For 10 crystals that contain tungsten, we worked out the density of states near the Fermi level, density and mean nearest-neighbour distance. The method was TPSS, and the program was VASP. The table shows the values. The mean atomic mass is fixed by the formula. The calculations do not change it.

| crystal | DOS within 0.2 eV of the Fermi level (states/eV per atom) | density (g/cm³) | mean nearest-neighbour distance (Å) | mean atomic mass (u) |
|---|---|---|---|---|
| Ta2W3C2N3 (Pm) | 0.20 | 15.39 | 2.202 | 98 |
| AgW (Cmmm) | 0.70 | 14.70 | 2.692 | 146 |
| Co3Rh3W2 (Amm2) | 0.55 | 13.83 | 2.567 | 107 |
| Nb2W3C2N3 (Pm) | 0.19 | 12.53 | 2.198 | 80 |
| NbWCN (Pmma) | 0.23 | 11.81 | 2.175 | 76 |
| VWC2 (Pmm2) | 0.73 | 10.89 | 2.150 | 65 |
| VWGe2 (Pmm2) | 0.74 | 10.60 | 2.585 | 95 |
| TiNbWN3 (Imm2) | 0.49 | 9.88 | 2.125 | 61 |
| InWO4 (Cmmm) | 0.20 | 8.09 | 1.998 | 60 |
| K2ZrWO6 (P4/mmm) | 0.10 | 5.52 | 2.146 | 45 |

The largest mean nearest-neighbour distance belongs to AgW, with 2.692 Å. The smallest mean nearest-neighbour distance belongs to InWO4, with 1.998 Å. The mean nearest-neighbour distance and the mean atomic mass tend to rise together. A crystal with a larger mean nearest-neighbour distance usually has a higher mean atomic mass too. VWGe2 does not fit the trend when compared with Ta2W3C2N3. It has the larger mean nearest-neighbour distance of the two (2.585 Å and 2.202 Å). However, its mean atomic mass is lower (95 u and 98 u).